**Crystals of two elements: calculated density of states near the Fermi level, degree of spin polarisation near the Fermi level and maximum atomic spin moment**

This entry collects density of states near the Fermi level, degree of spin polarisation near the Fermi level and maximum atomic spin moment for 12 crystals of two elements. The values come from revPBE calculations carried out in GPAW. The geometries come from an earlier relaxation with PBEsol. Mean atomic masses are taken from the chemical formula rather than from the calculations.

```
crystal             DOS within 0.2 eV of the Fermi level (states/eV per atom)  degree of spin polarisation (%)  max. spin moment of an atom (μB)  mean atomic mass (u)
VPt3 (Cu3Au type)                                                        1.07                               72                              1.39                159.05
FeW3 (R-3m)                                                              0.76                               31                              2.18                151.84
IrRu (Cmmm)                                                              1.48                               24                              0.66                146.64
FePb (P2_13)                                                             1.11                               56                              2.35                131.52
Ru3Si (Fm-3m)                                                            1.28                                8                              0.99                 82.82
Mn3Sn (P6_3/mmc)                                                         0.88                               13                              1.62                 70.88
Ce2O3 (P-3m1)                                                            1.89                               97                              0.82                 65.65
Fe2As (P4/nmm)                                                           0.97                               75                              2.22                 62.20
Zn4Fe3 (C2/m)                                                            0.55                               30                              2.27                 61.29
FeSi (zinc blende)                                                       1.52                               70                              1.07                 41.97
Fe2B (I4/mcm)                                                            0.80                               14                              1.71                 40.83
FeO (P4_2/mmc)                                                           0.93                               69                              1.88                 35.92
```

There is a broad tendency for the maximum atomic spin moment to fall as the density of states near the Fermi level rises, with some exceptions. FePb does not follow this pattern: its density of states near the Fermi level is higher than that of Fe2B (1.11 states/eV per atom against 0.80 states/eV per atom), yet its maximum atomic spin moment is larger (2.35 μB against 1.71 μB). Splitting the table, the 7 crystals that contain iron give a mean maximum atomic spin moment of 1.95 μB, while the others give 1.10 μB.